Below you'll find mean nearest-neighbour distance, electron affinity and minimum direct gap of 15 films with (11-20) faces that contain oxygen, as calculated with PBEsol in the unnamed code.

| crystal | crystal structure | film | mean nearest-neighbour distance (Å) | electron affinity (eV) | minimum direct gap (eV) |
|---|---|---|---|---|---|
| KClO3(11-20) | R3m | 8.6 Å | 1.7531 | 1.145 | 5.30 |
| CuScO2(11-20) | R-3m | 8.0 Å | 1.8664 | 1.993 | 2.19 |
| KBrO3(11-20) | R3m | 5.9 Å | 1.8778 | 2.134 | 4.54 |
| ZnGeO3(11-20) | R-3 | 7.5 Å | 1.8787 | 5.250 | 1.98 |
| MgZnO2(11-20) | R3m | 4.8 Å | 1.8900 | 3.490 | 2.04 |
| SrTa2O6(11-20) | P-31m | 5.3 Å | 1.9393 | 2.326 | 4.40 |
| K2SeBr2O5(11-20) | – | 12 Å, Se at the surface | 1.9584 | 3.557 | 2.35 |
| Sc6TeO12(11-20) | R-3 | 9.2 Å | 1.9631 | 2.068 | 3.22 |
| ScZnInO4(11-20) | R3m | 8.5 Å | 1.9854 | 3.500 | 1.89 |
| Mg3ZnO4(11-20) | R-3m | 6.0 Å | 1.9951 | 3.322 | 1.49 |
| ZnCd2HgO4(11-20) | P3m1 | 5.2 Å | 1.9990 | 4.691 | 1.14 |
| BaNiO3(11-20) | P6_3mc | 11.2 Å | 2.0153 | 4.077 | 0.68 |
| HfCdO3(11-20) | R3c | 5.5 Å | 2.0221 | 3.927 | 2.08 |
| Ag6TeO6(11-20) | R-3 | 10.3 Å | 2.0377 | 4.865 | 0.47 |
| InBiO3(11-20) | R3c | 11.7 Å | 2.1320 | 3.774 | 2.25 |

The largest minimum direct gap in the table belongs to KClO3(11-20) at 5.30 eV, and the smallest to Ag6TeO6(11-20) at 0.47 eV. Crystals with a larger electron affinity mostly have a smaller minimum direct gap, though not in every case. Not every crystal follows the trend. For HfCdO3(11-20) the electron affinity is 3.927 eV, larger than the 3.322 eV of Mg3ZnO4(11-20), and still its minimum direct gap (2.08 eV) is larger than that of Mg3ZnO4(11-20) (1.49 eV). Splitting the table, the 3 crystals that contain potassium average 4.06 eV in minimum direct gap, and the others 1.99 eV.